### Crystals that contain tin compared by density and volume per atom

Calculations with PBEsol, run in the unnamed code, provide the density and volume per atom of the 11 crystals that contain tin in the table below. The mean atomic mass in the table follows from the formula rather than from the calculations.

```
crystal,density (g/cm³),mean atomic mass (u),volume per atom (Å³)
SnO2 (P4_2/nmc),7.3,50.24,11.4
ZnSnN2 (Pna2_1),6.6,53.03,13.4
Co3Sn2 (P-6m2),9.1,82.84,15.2
CoSn3 (Cu3Au type),8.1,103.77,21.3
Sn2O (Pn-3m),6.3,84.47,22.3
CuSn3 (I4/mmm),7.7,104.92,22.5
Ge7Sn (Amm2),5.4,78.39,24.3
GeSn2 (fluorite),6.4,103.35,26.9
BaAg2SnSe4 (I-42m),6.0,98.46,27.1
SrSnSe3 (cubic perovskite),5.1,88.65,28.8
SnSe (zinc blende),4.5,98.84,36.8
```

The density and the volume per atom tend to move in opposite directions: a higher density usually comes with a smaller volume per atom. Co3Sn2 runs against this tendency: its density is higher than that of SnO2 (9.1 g/cm³ against 7.3 g/cm³), yet its volume per atom is larger (15.2 Å³ against 11.4 Å³). Although Co3Sn2 has the larger volume per atom, it is the denser of the two, because its atoms are heavier on average: 82.84 u against 50.24 u for SnO2. Of all entries, Co3Sn2 has the highest density, at 9.1 g/cm³, and SnSe the lowest density, at 4.5 g/cm³.